Results for point defects in crystals that contain silicon: defect formation energy, gap between filled and empty levels and outward shift of the neighbours

We ran PBEsol calculations in the unnamed code for 9 point defects in crystals that contain silicon. The table gives the resulting defect formation energy, gap between filled and empty levels and outward shift of the neighbours for each of them.

| crystal | crystal structure | defect | defect formation energy (eV) | gap between filled and empty levels (eV) | mean outward shift of neighbours (Å) |
|---|---|---|---|---|---|
| TiSiN2O | Cc | N vacancy (next to 2 Si and 1 Ti), cell of 29 atoms | 4.350 | 0.170 | -0.12 |
| Si5SnC6 | P3m1 | Si-on-Sn antisite, cell of 48 atoms | -3.300 | 1.124 | -0.19 |
| SiGeSnN4 | Pm | Sn-on-Ge antisite (site 1 of 2), cell of 28 atoms | 1.461 | 1.294 | 0.14 |
| Si2Ge3SnN8 | Pm | Sn-on-Ge antisite (site 3 of 3), cell of 28 atoms | 1.439 | 2.010 | 0.15 |
| YTaSi2O8 | I-4m2 | Si vacancy (site 1 of 2), cell of 35 atoms | 10.957 | 2.027 | -0.26 |
| Mg2HfSiO6 | R3 | O vacancy (1-fold site), cell of 39 atoms | 6.449 | 2.514 | -0.04 |
| TiSi2O6 | C222 | Si vacancy, cell of 35 atoms | 13.228 | 2.655 | -0.30 |
| SiS2 | I-42d | S vacancy, cell of 23 atoms | 1.215 | 2.667 | -0.34 |
| Si6GeSnO16 | C2 | O vacancy (site 2 of 8), cell of 23 atoms | 5.013 | 3.586 | -0.35 |

On the whole, a larger outward shift of the neighbours tends to come with a smaller gap between filled and empty levels. An exception: the Sn-on-Ge antisite in Si2Ge3SnN8 has an outward shift of the neighbours of 0.15 Å and the N vacancy in TiSiN2O one of -0.12 Å, so the outward shift of the neighbours of the Sn-on-Ge antisite in Si2Ge3SnN8 is larger. Even so, the gap between filled and empty levels of the Sn-on-Ge antisite in Si2Ge3SnN8 (2.010 eV) is larger than that of the N vacancy in TiSiN2O (0.170 eV). The tendency also breaks down for the O vacancy in Mg2HfSiO6 and the Si-on-Sn antisite in Si5SnC6. Although the O vacancy in Mg2HfSiO6 has a larger outward shift of the neighbours than the Si-on-Sn antisite in Si5SnC6, -0.04 Å versus -0.19 Å, its gap between filled and empty levels of 2.514 eV is larger than the 1.124 eV of the Si-on-Sn antisite in Si5SnC6. Of all crystals here, the O vacancy in Si6GeSnO16 comes out with the smallest outward shift of the neighbours, -0.35 Å. At the other end is the Sn-on-Ge antisite in Si2Ge3SnN8, with 0.15 Å. Among the entries, 3 crystals contain nitrogen. Their outward shift of the neighbours averages 0.06 Å, and that of the other crystals -0.25 Å.